Bulk modulus, linear thermal expansion coefficient at 300 K and shear modulus of crystals that contain rhenium

The following table gives calculated bulk modulus, linear thermal expansion coefficient at 300 K and shear modulus for 9 crystals that contain rhenium. The calculations used PET-OMAD-S and were carried out with UPET.

```
crystal,structure,bulk modulus (GPa),linear thermal expansion at 300 K (×10⁻⁶/K),shear modulus (GPa)
Ti4Fe3Re,Im-3m,193.1,8,86.00
Ti2FeRe,P4/mmm,200.9,8,79.35
PtRe,Pmma,321.3,7,141.12
Ti4FeRe3,Im-3m,211.5,7,75.63
ReW,CsCl type,329.1,7,91.26
ReSi,P2_13,244.4,6,95.50
TiRe,CsCl type,221.0,6,72.30
OsRe,Pmma,361.4,5,188.59
ReTeS,F-43m,86.5,-1,39.17
```

OsRe shows the highest shear modulus in the set, 188.59 GPa, while ReTeS shows the lowest, 39.17 GPa. As a tendency, the shear modulus is higher for crystals whose bulk modulus is higher. TiRe and Ti4Fe3Re run against the tendency: with a bulk modulus of 221.0 GPa against 193.1 GPa, TiRe has the higher bulk modulus, whereas its shear modulus, 72.30 GPa against 86.00 GPa, is lower.